# Titanium-doped crystals: maximum atomic spin moment and maximum gap near the Fermi level

Using VASP at the r2SCAN level, we obtain the maximum atomic spin moment and maximum gap near the Fermi level for 6 titanium-doped crystals. The table below summarizes them. A relaxation with PBE precedes these calculations and fixes the crystal structures.

| crystal | crystal structure | defect | max. spin moment of an atom (μB) | max. gap near the Fermi level (eV) |
|---|---|---|---|---|
| NaMnO2 | C2/m | Ti-doped, cell of 32 atoms | 3.9 | 1.7 |
| Cs2AgBiCl6 | Fm-3m | Ti-doped, cell of 40 atoms | 0.9 | 1.6 |
| KNbO3 | R3m | Ti-doped, cell of 35 atoms | 0.1 | 2.6 |
| Bi2Sb2Te3S3 | – | Ti-doped, sheet, cell of 20 atoms | 0.8 | 0.8 |
| YBi2ClO4 | P4/mmm | Ti-doped, cell of 32 atoms | 0.7 | 1.7 |
| NaYF4 | R-3m | Ti-doped, cell of 24 atoms | 0.9 | 4.3 |

The data reveal no systematic link between the maximum gap near the Fermi level and the maximum atomic spin moment. Among these crystals, Ti-doped NaMnO2 has the largest maximum atomic spin moment, 3.9 μB, and Ti-doped KNbO3 the smallest, 0.1 μB.